Crystals that contain antimony: minimum direct gaps

The table lists the minimum direct gaps of 17 crystals that contain antimony, which we calculate with LDA in SIESTA. Before these calculations, the crystal structures are relaxed with r2SCAN+D3(BJ). We take the mean atomic mass from the formula, so it does not depend on the calculations.

```
crystal,minimum direct gap (eV),mean atomic mass (u)
BiSbSe3 (C2/m),0.34,113.5
Sb4Se3S3 (Pmn2_1),1.00,82.0
Sb4Te3Se3 (Cm),0.19,110.7
BiSbTe3 (P2_1/m),0.28,142.7
Sb4Se3S3 (Pm),0.92,82.0
BiSbTe2S (R3m),0.29,123.6
In2SbI (P6_3mc),0.92,119.6
Sb2S3 (Pnma),1.23,67.9
InSb2S4Cl (C2/m),1.44,65.3
BiSbTe3 (P3m1),0.24,142.7
AuSbP2Se6 (C2),1.12,85.5
NaSbP2Se6 (C2),1.30,68.1
SbSeI (Pnma),1.32,109.2
BiSbS3 (C2/m),0.86,85.4
AgSbP2Se6 (C2),1.05,76.5
GaSb3Te2Se4 (Cm),0.49,100.6
CuSbP2Se6 (C2),0.98,72.1
```

InSb2S4Cl has the largest minimum direct gap in the table (1.44 eV), and Sb4Te3Se3 has the smallest minimum direct gap (0.19 eV). Crystals with a higher mean atomic mass tend to have a smaller minimum direct gap, although the trend is not strict.

Compared with CuSbP2Se6, SbSeI has a higher mean atomic mass (109.2 u against 72.1 u) but a larger minimum direct gap (1.32 eV against 0.98 eV), contrary to the trend. BiSbTe2S also departs from the trend. It has the higher mean atomic mass (123.6 u against 110.7 u for Sb4Te3Se3), yet its minimum direct gap is larger (0.29 eV against 0.19 eV). The minimum direct gap separates Sb4Te3Se3 (0.19 eV) clearly from SbSeI (1.32 eV), even though their values of mean atomic mass are nearly equal at 110.7 u and 109.2 u. Moving one element down its group gives the series CuSbP2Se6 0.98 eV, AgSbP2Se6 1.05 eV, AuSbP2Se6 1.12 eV, and the minimum direct gap grows at each step. The 5 crystals that contain tellurium have a mean minimum direct gap of 0.30 eV, and the others one of 1.04 eV.